## Films with (001) faces that contain molybdenum and their calculated work function and density of states near the Fermi level

Below are the work function and density of states near the Fermi level of 7 films with (001) faces that contain molybdenum. All values were calculated at the r2SCAN+rVV10 level with VASP. The crystal structures had been relaxed with PBEsol before these calculations.

\begin{tabular}{lrrrr}
\hline
crystal & crystal structure & film & work function (eV) & DOS within 0.2 eV of the Fermi level (states/eV per atom) \\
\hline
Pt2Mo(001) & Immm & 4.1 Å & 5.8 & 1.841 \\
PtMo(001) & Pmma & 14.7 Å & 5.3 & 0.754 \\
Ni2Pt4Mo3(001) & – & 12 Å, Ni at the surface & 5.2 & 1.001 \\
Pd2Pt4Mo3(001) & – & 12 Å, Pd at the surface & 5.2 & 0.888 \\
TaW2Mo(001) & C2/c & 6.8 Å & 4.8 & 0.882 \\
AlMoB(001) & Cmcm & 6.2 Å & 4.5 & 0.637 \\
Ta2MoSi6(001) & C222 & 13.1 Å & 4.0 & 0.549 \\
\hline
\end{tabular}

The density of states near the Fermi level ranges from 0.549 states/eV per atom for Ta2MoSi6(001) to 1.841 states/eV per atom for Pt2Mo(001). The density of states near the Fermi level and the work function broadly rise together. Crystals with a higher density of states near the Fermi level mostly also have a larger work function. This does not hold for Ni2Pt4Mo3(001) and PtMo(001). Although the density of states near the Fermi level of Ni2Pt4Mo3(001) is higher (1.001 states/eV per atom compared with 0.754 states/eV per atom), its work function is smaller (5.2 eV compared with 5.3 eV). Of the crystals listed, 4 contain platinum. Their mean density of states near the Fermi level is 1.121 states/eV per atom, while the others have a mean of 0.689 states/eV per atom.